# Volume per atom, effective hole mass, effective electron mass and minimum direct gap of crystals that contain cadmium

Calculated values, r2SCAN+D3(BJ)-ATM in the unnamed plane-wave code: volume per atom, effective hole mass, effective electron mass and minimum direct gap for 13 crystals that contain cadmium, one row per crystal.

| crystal | structure | volume per atom (Å³) | hole mass (mₑ) | electron mass (mₑ) | minimum direct gap (eV) |
|---|---|---|---|---|---|
| Mg2Zn2CdTe5 | Imm2 | 31.45 | 0.4 | 0.15 | 2.0 |
| CaMg2ZnCd2Se6 | Cm | 27.52 | 0.6 | 0.18 | 2.1 |
| SrCdSn2P4 | I-4 | 27.46 | 0.2 | 0.10 | 0.5 |
| CaCdSn2P4 | I-4 | 26.91 | 0.3 | 0.14 | 1.2 |
| Y2CdS4 | spinel | 25.13 | 0.6 | 0.26 | 1.6 |
| Mg2Zn2CdSe5 | Imm2 | 24.97 | 0.5 | 0.16 | 2.0 |
| MgCdSn2P4 | I-4 | 24.96 | 0.3 | 0.13 | 1.4 |
| MgCdCl4 | C2/m | 23.70 | 1.5 | 0.47 | 4.8 |
| Mg2Zn2CdS5 | Imm2 | 21.63 | 0.7 | 0.24 | 2.7 |
| CdSn2O3 | C2/m | 17.49 | 1.3 | 0.46 | 2.0 |
| MgCdO2 | I-42d | 13.72 | 1.0 | 0.27 | 1.7 |
| AlInCdO4 | R3m | 12.15 | 2.7 | 0.27 | 1.7 |
| ZnCdC2O6 | R-3 | 10.30 | 1.7 | 0.72 | 4.8 |

As a rough rule, a larger volume per atom comes with a smaller effective hole mass in these crystals. One exception is CaMg2ZnCd2Se6: its volume per atom is larger than that of MgCdSn2P4 (27.52 Å³ against 24.96 Å³), yet its effective hole mass is larger (0.6 mₑ against 0.3 mₑ). Mg2Zn2CdTe5 and SrCdSn2P4 likewise do not fit. I get a larger volume per atom for Mg2Zn2CdTe5 (31.45 Å³) than for SrCdSn2P4 (27.46 Å³), and still the effective hole mass of Mg2Zn2CdTe5 (0.4 mₑ) is larger than that of SrCdSn2P4 (0.2 mₑ).

A caveat: calculations of this kind don't show which of these crystals can be made, and a few exist only in theory.